Results for crystals that contain boron: density of states near the Fermi level and Fermi velocity

Using VASP, r2SCAN calculations were carried out for 10 crystals that contain boron. The table holds their calculated density of states near the Fermi level and Fermi velocity. Before these calculations, the structures were relaxed with PBEsol.

| crystal | structure | DOS within 0.2 eV of the Fermi level (states/eV per atom) | mean Fermi velocity (×10⁵ m/s) |
|---|---|---|---|
| FeCuBC | Amm2 | 0.45 | 2.640 |
| CrB | Cmcm | 0.60 | 3.589 |
| CoNiB2 | Amm2 | 0.48 | 3.614 |
| CuRuBC | Amm2 | 0.40 | 3.773 |
| B2SbN | R3m | 0.18 | 4.710 |
| NiB | Cmcm | 0.26 | 5.239 |
| MoB2 | P6/mmm | 0.47 | 6.851 |
| AlBSbN | Pmm2 | 0.23 | 7.430 |
| MgB2 | P6/mmm | 0.22 | 8.784 |
| AlBAsN | Cm | 0.20 | 9.433 |

In general, the Fermi velocity was lower where the density of states near the Fermi level was higher. An exception appeared between AlBSbN and B2SbN. The density of states near the Fermi level was 0.23 states/eV per atom for AlBSbN and 0.18 states/eV per atom for B2SbN, but the Fermi velocity was 7.430 ×10⁵ m/s and 4.710 ×10⁵ m/s, so the Fermi velocity of AlBSbN was higher. The mean density of states near the Fermi level was 0.20 states/eV per atom for the 3 crystals that contain nitrogen and 0.41 states/eV per atom for all other entries. Of all entries, CrB gave the highest density of states near the Fermi level (0.60 states/eV per atom) and B2SbN the lowest (0.18 states/eV per atom).